## Calculated maximum shift of a host atom, defect formation energy, density of states near the Fermi level and outward shift of the neighbours for point defects in crystals that contain carbon

Below are maximum shift of a host atom, defect formation energy, density of states near the Fermi level and outward shift of the neighbours of 14 point defects in crystals that contain carbon. All values were calculated with PBE using GPAW.

\begin{tabular}{lrrrrrr}
\hline
crystal & crystal structure & defect & max. shift of a host atom (Å) & defect formation energy (eV) & DOS within 0.4 eV of the Fermi level (states/eV per atom) & mean outward shift of neighbours (Å) \\
\hline
Si3Ge4C & P3m1 & Ge-on-Si antisite (site 3 of 3), cell of 32 atoms & 0.0 & 0.05 & 0.10 & 0.035 \\
MgZrCu2C2 & P4/mmm & Mg-on-Zr antisite, cell of 24 atoms & 0.1 & 2.28 & 0.44 & 0.064 \\
TaC & zinc blende & C vacancy, cell of 31 atoms & 0.1 & 2.06 & 0.46 & -0.081 \\
Zr4ZnGeC2 & P-6m2 & C vacancy, cell of 31 atoms & 0.1 & 2.87 & 0.56 & 0.064 \\
TaSi3C4 & P3m1 & Ta-on-Si antisite (site 1 of 3), cell of 32 atoms & 0.1 & 2.02 & 0.23 & 0.113 \\
Si3GeC2 & Pmm2 & Si-on-Ge antisite, cell of 24 atoms & 0.1 & -0.25 & 0.13 & -0.054 \\
TaNb2C3 & I4/mmm & C vacancy (next to 5 Nb and 1 Ta), cell of 29 atoms & 0.1 & 0.31 & 0.38 & 0.106 \\
Si2GeC & P-4m2 & C-on-Ge antisite, cell of 32 atoms & 0.4 & -0.62 & 0.16 & -0.351 \\
Si4Ge3C & P-43m & Ge vacancy, cell of 31 atoms & 0.5 & 1.80 & 0.25 & -0.422 \\
GePb3C2 & P3m1 & Pb vacancy (next to 3 C), cell of 23 atoms & 0.5 & 2.85 & 0.39 & 0.115 \\
Ge5C & C2/m & Ge vacancy (site 4 of 5), cell of 23 atoms & 0.7 & 1.29 & 0.26 & -0.391 \\
Si6SnC & R3m & Si vacancy (next to 3 Si and 1 Sn), cell of 31 atoms & 0.9 & 1.15 & 0.24 & -0.296 \\
Ge3C & R3m & C vacancy, cell of 27 atoms & 1.5 & -0.78 & 0.19 & -0.218 \\
Si4Ge2SnC3 & Cm & Si vacancy (site 2 of 4), cell of 29 atoms & 2.8 & -0.38 & 0.19 & -0.025 \\
\hline
\end{tabular}

The C vacancy in Zr4ZnGeC2 has the highest defect formation energy in the table, 2.87 eV, and the C vacancy in Ge3C the lowest, -0.78 eV. A higher defect formation energy tends to go with a higher density of states near the Fermi level in this set.

The Ta-on-Si antisite in TaSi3C4 and the C vacancy in TaNb2C3 go against this: the Ta-on-Si antisite in TaSi3C4 has the higher defect formation energy (2.02 eV against 0.31 eV), yet its density of states near the Fermi level is lower, 0.23 states/eV per atom against 0.38 states/eV per atom. The C vacancy in TaC and the Ta-on-Si antisite in TaSi3C4 have nearly the same defect formation energy, 2.06 eV and 2.02 eV, but clearly different densities of states near the Fermi level, 0.46 states/eV per atom and 0.23 states/eV per atom.

Energies are given for neutral defects, with atoms exchanged with the pure elements.